## Table of shear modulus, longitudinal speed of sound and lattice parameter a for crystals of space group P4/mmm that contain nitrogen

The table below lists the shear modulus, longitudinal speed of sound and lattice parameter a of 10 crystals of space group P4/mmm that contain nitrogen, all calculated with SevenNet-l3i5 in SevenNet.

| crystal | shear modulus (GPa) | longitudinal speed of sound (km/s) | a (Å) |
|---|---|---|---|
| GaAlN2 | 122.00 | 8.5 | 2.95 |
| Ti3NbN4 | 117.87 | 8.6 | 3.05 |
| HfVCN | 154.92 | 7.2 | 3.17 |
| HfTiCN | 164.68 | 7.2 | 3.19 |
| HfNbCN | 135.90 | 6.6 | 3.19 |
| ZrHfN2 | 120.89 | 6.3 | 3.23 |
| ZrHfCN | 148.15 | 6.8 | 3.27 |
| Cd3BN3 | 24.55 | 4.3 | 3.37 |
| Mn2CrGaN | 91.31 | 6.4 | 3.77 |
| BaTaNO2 | 113.65 | 6.2 | 4.14 |

As a rule, though not a strict one, the lattice parameter a decreases as the longitudinal speed of sound increases. One departure concerns Ti3NbN4 and GaAlN2. With 8.6 km/s, Ti3NbN4 has a higher longitudinal speed of sound than GaAlN2 with 8.5 km/s, but its lattice parameter a is larger: 3.05 Å compared with 2.95 Å. The lattice parameter a is largest for BaTaNO2 (4.14 Å) and smallest for GaAlN2 (2.95 Å).